Using VASP with r2SCAN, the band gap and effective electron mass were calculated for 6 crystals of three elements, and the table below gives the values. The crystal structures had been relaxed beforehand with PBEsol. The mean atomic mass follows from the chemical formula alone and is not a result of the calculations.

```
crystal	structure	band gap (eV)	mean atomic mass (u)	electron mass (mₑ)
HfSiO4	I-4m2	4.569	45	1.51
Hf3GeO8	P2/m	3.082	61	0.55
TaSbO5	Amm2	1.801	55	0.47
MnCN2	P-6m2	1.218	24	1.38
ScAlN2	C2/m	1.185	25	0.38
AlGa3Sb4	R3m	0.591	90	0.04
```

With 4.569 eV, HfSiO4 shows the largest band gap of the set, whereas AlGa3Sb4, at 0.591 eV, shows the smallest band gap. A tendency can be seen for the effective electron mass to be larger in crystals whose band gap is larger. Compared with MnCN2, Hf3GeO8 has the larger band gap (3.082 eV against 1.218 eV). Even so, its effective electron mass is smaller: 0.55 mₑ against 1.38 mₑ. The 3 crystals that contain oxygen have a mean band gap of 3.151 eV, the others one of 0.998 eV.